## Crystals that contain sulfur: band gap, Young's modulus and maximum zone-centre phonon frequency without LO shift

The table below contains 12 crystals that contain sulfur. For each of them it gives the band gap, Young's modulus and maximum zone-centre phonon frequency without LO shift, which were calculated with PBEsol using Quantum ESPRESSO 7.5.

| crystal | structure | band gap (eV) | Young's modulus (GPa) | max. phonon at Γ, no LO shift (cm⁻¹) |
|---|---|---|---|---|
| Ba2MgSO6 | Fm-3m | 1.50 | 189.21 | 677 |
| BeS | wurtzite | 3.44 | 159.73 | 611 |
| ZnSiS3 | Cc | 2.44 | 60.95 | 597 |
| VBS4 | I-4 | 0.52 | 31.34 | 576 |
| HfSiS | P4/nmm | 0.00 | 249.21 | 374 |
| LiScS2 | R-3m | 1.33 | 98.08 | 365 |
| MgHgS2 | P3m1 | 0.70 | 43.80 | 328 |
| Zn2HgSeS2 | Imm2 | 0.51 | 67.68 | 313 |
| Ca4PdS6 | R-3c | 0.66 | 58.70 | 293 |
| Zn2HgSe2S | Imm2 | 0.35 | 62.25 | 276 |
| Cd2HgSeS2 | I-4m2 | 0.23 | 44.07 | 273 |
| Ge2SeS | R-3m | 0.00 | 123.45 | 199 |

Ba2MgSO6 has the highest maximum zone-centre phonon frequency without LO shift in this set, 677 cm⁻¹, while Ge2SeS has the lowest, 199 cm⁻¹. There is a tendency, with some exceptions, for the maximum zone-centre phonon frequency without LO shift to be higher in crystals where the band gap is larger. Ca4PdS6 and HfSiS go against this tendency. The band gap of Ca4PdS6 (0.66 eV) is larger than that of HfSiS (0.00 eV), yet its maximum zone-centre phonon frequency without LO shift (293 cm⁻¹) is lower than the maximum zone-centre phonon frequency without LO shift of HfSiS (374 cm⁻¹). Likewise, LiScS2 has a larger band gap than VBS4 (1.33 eV and 0.52 eV), yet the maximum zone-centre phonon frequency without LO shift of LiScS2 (365 cm⁻¹) is lower than the maximum zone-centre phonon frequency without LO shift of VBS4 (576 cm⁻¹). The band gap hardly separates VBS4 (0.52 eV) from Zn2HgSeS2 (0.51 eV), whereas the maximum zone-centre phonon frequency without LO shift does: 576 cm⁻¹ for VBS4 and 313 cm⁻¹ for Zn2HgSeS2.